Computed defect formation energy and maximum gap near the Fermi level for a set of hydrogen interstitials

For 14 hydrogen interstitials, the defect formation energy and maximum gap near the Fermi level were computed with PBE. The program used was VASP. The table summarises the results.

| crystal | crystal structure | defect | defect formation energy (eV) | max. gap near the Fermi level (eV) |
|---|---|---|---|---|
| LaCl3 | P6_3/m | H interstitial, cell of 25 atoms | 3.0 | 4.3 |
| SiO2 | P4_12_12 | H interstitial, cell of 25 atoms | 2.5 | 3.8 |
| Al2GaInO6 | R3 | H interstitial, cell of 41 atoms | 2.3 | 2.9 |
| Li6ZnO4 | P4_2/nmc | H interstitial, cell of 45 atoms | 2.3 | 2.8 |
| ZrO2 | P2_1/c | H interstitial, cell of 25 atoms | 2.0 | 3.6 |
| ZrSO | P4/nmm | H interstitial, cell of 49 atoms | 2.0 | 0.8 |
| Ba2MgWO6 | Fm-3m | H interstitial, cell of 31 atoms | 1.7 | 2.7 |
| MgZnO2 | Pmc2_1 | H interstitial, cell of 33 atoms | 1.6 | 1.9 |
| Zn3P2 | P4_2/nmc | H interstitial, cell of 41 atoms | 1.1 | 0.5 |
| Zn4S3O | P-43m | H interstitial, cell of 33 atoms | 0.8 | 1.2 |
| InAu7O4 | C2/m | H interstitial, cell of 37 atoms | 0.7 | 0.5 |
| GeSn3O8 | Immm | H interstitial, cell of 25 atoms | 0.5 | 0.7 |
| TiSn3S8 | R-3m | H interstitial, cell of 25 atoms | -0.1 | 0.6 |
| V2ZnO6 | C2 | H interstitial, cell of 37 atoms | -0.2 | 2.2 |

When we compare maximum gap near the Fermi level and defect formation energy, we find that the two tend to rise together: a larger maximum gap near the Fermi level mostly goes with a higher defect formation energy. The tendency does not hold for every pair. Compare the H interstitial in V2ZnO6 and the H interstitial in Zn3P2: the H interstitial in V2ZnO6 has the larger maximum gap near the Fermi level (2.2 eV against 0.5 eV), while its defect formation energy is lower (-0.2 eV against 1.1 eV). Among these crystals, the defect formation energy is highest for the H interstitial in LaCl3 and lowest for the H interstitial in V2ZnO6, with values of 3.0 eV and -0.2 eV respectively.

In what follows, the defects carry no charge. Their energies assume that atoms are exchanged with the pure elements.